# Computed elastic constant C13 and density of states near the Fermi level across crystals of space group P-4m2

The table below lists the elastic constant C13 and density of states near the Fermi level of 6 crystals of space group P-4m2. I calculate all values with PBEsol in CP2K.

| crystal | C13 (GPa) | DOS within 0.2 eV of the Fermi level (states/eV per atom) |
|---|---|---|
| Ge2SnPb | 30.58 | 0.13 |
| In2AsN | 67.72 | 0.18 |
| SiPb3 | 29.40 | 0.26 |
| In2SbAs | 36.80 | 0.41 |
| HfAlTlBi2 | 18.30 | 0.69 |
| HfAlTlP2 | 17.73 | 0.72 |

- Crystals with a higher elastic constant C13 mostly have a lower density of states near the Fermi level, though not without exception.
- In2AsN and Ge2SnPb go against this: In2AsN has the higher elastic constant C13 (67.72 GPa against 30.58 GPa), yet its density of states near the Fermi level is higher, 0.18 states/eV per atom against 0.13 states/eV per atom.
- The density of states near the Fermi level is highest for HfAlTlP2, at 0.72 states/eV per atom, and lowest for Ge2SnPb, at 0.13 states/eV per atom.